# Films with (110) faces that contain tantalum and their surface energy and work function

We calculated the surface energy and work function of 17 films with (110) faces that contain tantalum. The method was PBE. The calculations ran in Quantum ESPRESSO.

| crystal | crystal structure | film | surface energy (J/m²) | work function (eV) |
|---|---|---|---|---|
| TaAs2(110) | C2/m | 9.5 Å | 1.3 | 5.025 |
| TaAsP(110) | C2/m | 12.3 Å | 1.4 | 5.029 |
| Hf2TaNbC4(110) | P4/mmm | 9.1 Å | 1.5 | 3.474 |
| Ta3NbC4(110) | P4/mmm | 11.2 Å | 1.5 | 3.643 |
| TiTaC2(110) | P4/mmm | 8.8 Å | 1.5 | 3.832 |
| ZrTaC2(110) | P4/mmm | 4.6 Å | 1.7 | 3.079 |
| Ta2NbSiC2(110) | I4mm | 4.4 Å | 1.8 | 4.259 |
| TiTa(110) | CsCl type | 11.6 Å | 2.0 | 4.543 |
| TiTaCoRu(110) | P4mm | 6.5 Å | 2.1 | 4.457 |
| Ta(110) | bcc | 11.7 Å | 2.4 | 4.741 |
| TaAlRu2(110) | P4/mmm | 4.4 Å | 2.4 | 4.629 |
| HfTaSi(110) | Fmmm | 8.9 Å | 2.4 | 3.796 |
| TaNbW3(110) | I4mm | 9.1 Å | 2.9 | 4.652 |
| TaWMo2(110) | Heusler | 9.1 Å | 2.9 | 4.584 |
| TaWMo(110) | Fmm2 | 3.9 Å | 3.1 | 4.225 |
| TaW2Mo2(110) | I4/mmm | 6.8 Å | 3.1 | 4.687 |
| TaB(110) | rock salt | 11.4 Å | 4.1 | 4.271 |

The work function ranges from 3.079 eV for ZrTaC2(110) to 5.029 eV for TaAsP(110). The surface energy does not tell us much about the work function here.